The following table summarizes the maximum gap near the Fermi level, substitution energy and maximum atomic spin moment calculated for 10 calcium-doped crystals, where every calculation used r2SCAN in VASP.

| crystal | crystal structure | defect | max. gap near the Fermi level (eV) | substitution energy (eV) | max. spin moment of an atom (μB) |
|---|---|---|---|---|---|
| InGaZnO4 | R3m | Ca-doped, cell of 28 atoms | 2.1 | -0.78 | 0.08 |
| ScIn3O6 | R3 | Ca-doped, cell of 40 atoms | 2.6 | 4.44 | 0.08 |
| LaNbO4 | C2/c | Ca-doped, cell of 24 atoms | 4.1 | 4.39 | 0.11 |
| Na2TaO3 | C2/m | Ca-doped, cell of 36 atoms | 2.5 | -0.21 | 0.14 |
| YGa2InN4 | I-4 | Ca-doped, cell of 32 atoms | 1.3 | 2.93 | 0.17 |
| Ga2O3 | C2/m | Ca-doped, cell of 30 atoms | 2.9 | 1.22 | 0.18 |
| LaY2Sc3O9 | Cm | Ca-doped, cell of 30 atoms | 3.6 | 3.80 | 0.52 |
| ZrO2 | P2_1/c | Ca-doped, cell of 24 atoms | 3.4 | 6.90 | 0.52 |
| NiO | R-3m | Ca-doped, cell of 28 atoms | 2.2 | -3.62 | 1.57 |
| NaCrSe2 | R-3m | Ca-doped, cell of 28 atoms | 1.0 | -1.02 | 3.30 |

The highest substitution energy in the table is found for Ca-doped ZrO2, at 6.90 eV, and the lowest for Ca-doped NiO, at -3.62 eV. The maximum gap near the Fermi level and the substitution energy tend to increase together, so that crystals whose maximum gap near the Fermi level is larger mostly show a higher substitution energy. This trend does not hold for every pair, however. Of Ca-doped LaNbO4 and Ca-doped ZrO2, Ca-doped LaNbO4 has the larger maximum gap near the Fermi level (4.1 eV against 3.4 eV), yet its substitution energy (4.39 eV) is lower than that of Ca-doped ZrO2 (6.90 eV). A further exception concerns Ca-doped Na2TaO3 and Ca-doped YGa2InN4: although Ca-doped Na2TaO3 has the larger maximum gap near the Fermi level (2.5 eV against 1.3 eV), its substitution energy of -0.21 eV is lower than the 2.93 eV found for Ca-doped YGa2InN4. Defect energies are for neutral defects and for atoms exchanged with the pure elements.